For 14 crystals of two elements, the mean nearest-neighbour distance and density were calculated with optB88-vdW using CP2K, and the results are collected in the table.

```
crystal           mean nearest-neighbour distance (Å)  density (g/cm³)
K3Ba (Fm-3m)                                    4.467            1.541
YCd3 (Fm-3m)                                    3.123            7.546
YSi (Cmcm)                                      2.739            4.478
AgMo (Cmmm)                                     2.668           10.124
TiGe2 (Cmcm)                                    2.659            6.297
HfSi (Pnma)                                     2.594            9.982
Pt2Si (I4/mmm)                                  2.498           14.529
Si3Ge (P-4m2)                                   2.387            3.069
NiSi2 (fluorite)                                2.368            4.665
PbO (Pmn2_1)                                    2.275            8.958
WS3 (P4/nmm)                                    2.229            3.959
MoN (P6_3mc)                                    2.157            8.954
TeO2 (P4_12_12)                                 1.961            5.769
SiC3 (R3m)                                      1.657            3.233
```

Comparing the density with the mean nearest-neighbour distance gave no clear pattern for the crystals in the table. In this set, the mean nearest-neighbour distance was largest for K3Ba, with 4.467 Å, and smallest for SiC3, with 1.657 Å.